### Calculated values for crystals that contain zinc: band gaps

Here we turn to 6 crystals that contain zinc. Their band gaps, as listed in the table, come from calculations with SCAN performed in GPAW 26.7.0. Relaxation of the crystal structures had been carried out with r2SCAN before the present calculations. The mean atomic mass is not a calculated result. It follows directly from the chemical formula.

```json
[
  {"crystal": "Zn2Al3InO8 (R-3m)", "band gap (eV)": 3.389, "mean atomic mass (u)": 32.5},
  {"crystal": "K6ZnSe4 (P6_3mc)", "band gap (eV)": 2.048, "mean atomic mass (u)": 56.0},
  {"crystal": "ZnSe (wurtzite)", "band gap (eV)": 1.805, "mean atomic mass (u)": 72.2},
  {"crystal": "ZnPbSe2 (P4mm)", "band gap (eV)": 0.000, "mean atomic mass (u)": 107.6},
  {"crystal": "ZnPbTeS (P4/mmm)", "band gap (eV)": 0.000, "mean atomic mass (u)": 108.1},
  {"crystal": "ZnSnTe2 (R-3m)", "band gap (eV)": 0.000, "mean atomic mass (u)": 109.8}
]
```

The table shows a general tendency for the mean atomic mass to decrease with increasing band gap, even if individual crystals depart from it.